Listed: band gaps of 10 crystals that contain yttrium, computed with HSE06@PBE in GPAW. Relaxation of the structures was done earlier, with PBE, a different method. No calculation was needed for the mean atomic mass, which follows directly from the formula.

| crystal | structure | mean atomic mass (u) | band gap (eV) |
|---|---|---|---|
| Y2TaNbO8 | C222 | 48 | 4.0 |
| YTaO4 | P2/c | 56 | 5.9 |
| CsYCdSe3 | Cmcm | 95 | 2.9 |
| YGaO3 | R-3c | 41 | 5.3 |
| Y2Zr2O7 | Fd-3m | 43 | 4.6 |
| RbYS2 | R-3m | 60 | 3.4 |
| YAl2N3 | Cm | 31 | 3.6 |
| YAlGaN3 | Cc | 38 | 3.8 |
| Y2GeSnO7 | Cm | 44 | 5.0 |
| YAl3N4 | Cm | 28 | 3.6 |

At 5.9 eV, the band gap of YTaO4 is the largest in the table. The smallest is that of CsYCdSe3, at 2.9 eV. The mean atomic mass and the band gap appear unrelated here. The mean band gap is 5.0 eV for the 5 crystals that contain oxygen and 3.5 eV for all others.